**Calculated volume per atom and electron mean free path at 300 K of crystals that contain nitrogen**

We calculated the volume per atom and electron mean free path at 300 K of 8 crystals that contain nitrogen with PBEsol, using the unnamed plane-wave code, and the results are listed below.

| crystal | volume per atom (Å³) | electron mean free path at 300 K (nm) |
|---|---|---|
| Ta2VN3 (P-62m) | 10.66 | 14.9 |
| Ta2NbCN2 (Pm) | 11.48 | 9.1 |
| InNi3N (Pm-3m) | 11.14 | 8.7 |
| ZrTaN (P4/nmm) | 14.16 | 6.4 |
| ZrHf3N4 (Pmmm) | 11.50 | 6.0 |
| Zr2HfN3 (I4/mmm) | 11.66 | 5.9 |
| Zr2TaC2N (P3m1) | 11.85 | 4.1 |
| Ti3CdN (Pm-3m) | 14.14 | 2.9 |

- Among these crystals, ZrTaN has the largest volume per atom (14.16 Å³) and Ta2VN3 the smallest (10.66 Å³).
- If you compare pairs of crystals, the one with the larger volume per atom mostly has the shorter electron mean free path at 300 K.
- Compare ZrTaN with Zr2HfN3: ZrTaN has a larger volume per atom (14.16 Å³ versus 11.66 Å³), and still its electron mean free path at 300 K of 6.4 nm is longer than the 5.9 nm of Zr2HfN3.